Each row of the table corresponds to one of 10 crystals of space group C222 and gives its formation energy, volume per atom and density. The values were calculated with WC using SIESTA 5.4.2.

| crystal | formation energy (eV/atom) | volume per atom (Å³) | density (g/cm³) |
|---|---|---|---|
| AgAuSn8 | -0.0598 | 25.446 | 8.2 |
| Zr2HfTiS8 | -1.4905 | 21.896 | 4.2 |
| Sc4GeSnTe8 | -0.8478 | 29.341 | 5.6 |
| Zr2HfGeS8 | -1.1655 | 23.443 | 4.1 |
| TiNb3O8 | -2.8430 | 11.576 | 5.4 |
| Ti2NbVO8 | -2.9100 | 11.673 | 4.4 |
| Nb3VO8 | -2.6938 | 11.332 | 5.6 |
| TaNb3O8 | -2.7760 | 11.742 | 6.9 |
| Zr2HfNbS8 | -1.4088 | 21.334 | 4.6 |
| Zr2HfVS8 | -1.3313 | 21.386 | 4.3 |

Among the crystals listed, the highest density belongs to AgAuSn8 (8.2 g/cm³) and the lowest density to Zr2HfGeS8 (4.1 g/cm³). In this table, the formation energy and the density show no clear relation to each other. The mean density is 4.3 g/cm³ among the 4 crystals that contain sulfur and 6.0 g/cm³ among the rest.